For each of 6 crystals that contain tin, the table gives the Young's modulus, Debye temperature, formation energy and band gap as calculated with LDA in the unnamed code.

| crystal | Young's modulus (GPa) | elastic Debye temperature (K) | formation energy (eV/atom) | band gap (eV) |
|---|---|---|---|---|
| GeSn3Se2S6 (C2/m) | 70.67 | 284.4 | −0.408 | 0.2 |
| Cu3Au4PdSn4 (C2/m) | 96.63 | 218.4 | −0.177 | 0.0 |
| GeSn3 (P2/m) | 64.38 | 220.8 | 0.045 | 0.0 |
| Si7Ge7SnC (R3m) | 135.22 | 431.2 | 0.148 | 0.0 |
| Si7GeSnC7 (R3m) | 301.64 | 789.8 | 0.209 | 0.0 |
| Si7Ge3SnC5 (Cm) | 198.96 | 583.6 | 0.380 | 0.0 |

Where the Debye temperature is higher, the Young's modulus is mostly higher too. Against this trend, GeSn3Se2S6 has a Young's modulus of 70.67 GPa, which is lower than the 96.63 GPa of Cu3Au4PdSn4, although its Debye temperature of 284.4 K is higher than the 218.4 K of Cu3Au4PdSn4.